Transverse speed of sound, maximum zone-centre phonon frequency without LO shift and volume per atom of crystals that contain iodine

Listed below are 15 crystals that contain iodine together with their transverse speed of sound, maximum zone-centre phonon frequency without LO shift and volume per atom, each obtained from a PET-MAD-S 1.6 calculation in UPET.

```
crystal           transverse speed of sound (km/s)  max. phonon at Γ, no LO shift (cm⁻¹)  volume per atom (Å³)
TlPbI3 (Pnma)                                 1.06                                118.95                41.727
CsI (CsCl type)                               1.35                                 58.46                48.670
Cs3IBr2 (P-6m2)                               1.09                                 93.73                51.544
Na2CuSbI6 (P4/m)                              1.22                                137.34                36.570
K2SnI6 (Fm-3m)                                1.08                                162.31                42.594
TlCdI3 (Cmcm)                                 1.17                                113.95                37.241
K2MgI4 (I4/mmm)                               1.40                                184.65                42.085
Ca3AsI3 (Pm-3m)                               2.27                                179.60                34.459
TlGeI3 (Cmcm)                                 1.28                                130.90                37.280
Cu4I3Cl (Cm)                                  1.60                                206.82                25.244
CsTlI2 (P-3m1)                                1.00                                 70.47                50.252
Au4IN (I-4m2)                                 1.22                                504.25                19.970
CsCdIF2 (Pmmm)                                1.66                                340.18                26.567
CaIF (P4/nmm)                                 2.15                                341.39                24.153
KAgI2 (P-3m1)                                 1.23                                136.42                35.187
```

- The maximum zone-centre phonon frequency without LO shift ranges from 58.46 cm⁻¹ for CsI up to 504.25 cm⁻¹ for Au4IN.
- The maximum zone-centre phonon frequency without LO shift and the volume per atom broadly move in opposite directions: entries whose maximum zone-centre phonon frequency without LO shift is higher mostly have a volume per atom that is smaller.
- An exception is K2SnI6 compared with TlCdI3: although the maximum zone-centre phonon frequency without LO shift of K2SnI6 is higher (162.31 cm⁻¹ against 113.95 cm⁻¹), its volume per atom is larger (42.594 Å³ against 37.241 Å³).